Calculated values (GLLB-SC, GPAW) of the minimum direct gaps are tabulated for 7 crystals of three elements. Prior to these calculations, all structures had been relaxed with r2SCAN. Values of mean atomic mass follow directly from the chemical formula.

```
crystal  structure  mean atomic mass (u)  minimum direct gap (eV)
TlGeI3         R3m                   132                      1.6
Ga3InN4      I-42m                    48                      2.0
BaPH           R3m                    56                      2.5
Rb2TeI6      Fm-3m                   118                      2.6
GaInO3         R3c                    47                      3.7
AlGa2N3       P3m1                    35                      3.8
Mg5Se4S       Immm                    47                      4.0
```

- The minimum direct gap ranges from 1.6 eV for TlGeI3 to 4.0 eV for Mg5Se4S.
- Crystals with a higher mean atomic mass mostly have a smaller minimum direct gap.
- An exception is Rb2TeI6: its mean atomic mass is higher than that of Ga3InN4 (118 u against 48 u), yet its minimum direct gap is larger (2.6 eV against 2.0 eV).